**A look at the volume per atom and density of crystals of space group Fmmm**

For this comparison I took 16 crystals of space group Fmmm and calculated their volume per atom and density with PBEsol, using VASP 6.6.1. Unlike the other values, the mean atomic mass comes straight from the chemical formula.

| crystal | volume per atom (Å³) | mean atomic mass (u) | density (g/cm³) |
|---|---|---|---|
| Re | 15.6 | 186.21 | 19.8 |
| Ta | 18.5 | 180.95 | 16.2 |
| Hf | 23.4 | 178.49 | 12.7 |
| Tl | 29.4 | 204.38 | 11.5 |
| Bi | 30.1 | 208.98 | 11.5 |
| Pd | 15.8 | 106.42 | 11.2 |
| Nb | 18.3 | 92.91 | 8.4 |
| Sb | 25.9 | 121.76 | 7.8 |
| I | 37.4 | 126.90 | 5.6 |
| Se | 25.2 | 78.97 | 5.2 |
| Ba | 57.7 | 137.33 | 4.0 |
| B | 6.7 | 10.81 | 2.7 |
| Be | 8.8 | 9.01 | 1.7 |
| Rb | 88.3 | 85.47 | 1.6 |
| HCl | 19.1 | 18.23 | 1.6 |
| Li | 20.1 | 6.94 | 0.6 |

The highest density in the table belongs to Re, at 19.8 g/cm³, and the lowest to Li, at 0.6 g/cm³. The density and the mean atomic mass largely move in step: the higher the one, the higher the other, as a rule. Nb and Ba break the pattern. With 8.4 g/cm³, Nb has the higher density (against 4.0 g/cm³ for Ba), while its mean atomic mass of 92.91 u is lower than the 137.33 u of Ba. The lower density of Ba compared with Nb comes down to volume alone. Its atoms are heavier, but they also take up more room, 57.7 Å³ per atom against 18.3 Å³. Dividing mean atomic mass by volume per atom gives the density, and the larger volume tips the balance.